# Data for point defects in crystals that contain tungsten: calculated distance to the site's neighbours and density of states near the Fermi level

We calculated the distance to the site's neighbours and density of states near the Fermi level of 14 point defects in crystals that contain tungsten with r2SCAN. The calculations were run in GPAW, and the results are collected in the table below.

```
crystal,crystal structure,defect,mean distance to neighbours (Å),DOS within 0.4 eV of the Fermi level (states/eV per atom)
W4Si5Ge3,Amm2,20% Al,2.67,0.2
NbWSe4,–,"25% Bi, sheet",2.83,0.3
RbWN2F,P4/mmm,25% C,2.08,0.3
WSiC2,P3m1,"P-doped, cell of 32 atoms",2.21,0.3
WB2,P6_3/mmc,12.5% N,1.71,0.3
RuWO4,Cmmm,25% P,2.35,0.4
WO2,rutile,25% N,1.97,0.4
Al7Pt3WMo,P312,16.7% Ga,2.79,0.4
Ta3VW2N6,Pmm2,16.7% O,2.26,0.5
W3Mo5N8,P-6m2,12.5% S,2.48,0.5
TiWN2,P3m1,25% O,2.15,0.5
TiWSi2,P-6m2,25% Ga,2.84,0.5
TaW,Cmmm,25% Mo,2.80,0.7
VWC2,Pmm2,25% B,2.18,0.8
```

For these crystals the distance to the site's neighbours and the density of states near the Fermi level appear unrelated, at least in any way that is clear from the table.